For 9 crystals of space group Pm that contain sulfur, the mean nearest-neighbour distance, minimum direct gap and effective electron mass below were calculated with PBE+D3(BJ) in VASP 6.6.1.

<table>
<tr><th>crystal</th><th>mean nearest-neighbour distance (Å)</th><th>minimum direct gap (eV)</th><th>electron mass (mₑ)</th></tr>
<tr><td>Ga2In6Se5S3</td><td>2.522</td><td>0.6</td><td>0.109</td></tr>
<tr><td>Ga4Te2SeS</td><td>2.474</td><td>0.6</td><td>0.292</td></tr>
<tr><td>ZrPtSe2S2</td><td>2.487</td><td>0.6</td><td>0.510</td></tr>
<tr><td>HfSn3Se4S4</td><td>2.615</td><td>0.8</td><td>0.487</td></tr>
<tr><td>WMo3Te2Se3S3</td><td>2.484</td><td>0.8</td><td>0.491</td></tr>
<tr><td>PtSnSeS3</td><td>2.446</td><td>0.9</td><td>0.741</td></tr>
<tr><td>Al4Te2SeS</td><td>2.460</td><td>1.0</td><td>0.500</td></tr>
<tr><td>W3MoTe2S6</td><td>2.453</td><td>1.3</td><td>0.601</td></tr>
<tr><td>Sb4S4I3Br</td><td>2.697</td><td>1.5</td><td>0.344</td></tr>
</table>

The mean nearest-neighbour distance ranges from 2.446 Å for PtSnSeS3 to 2.697 Å for Sb4S4I3Br. Crystals with a larger mean nearest-neighbour distance mostly have a smaller effective electron mass. Compare ZrPtSe2S2 and Ga4Te2SeS: the mean nearest-neighbour distance is 2.487 Å against 2.474 Å, the effective electron mass 0.510 mₑ against 0.292 mₑ, so ZrPtSe2S2 combines a larger mean nearest-neighbour distance with an effective electron mass that is larger.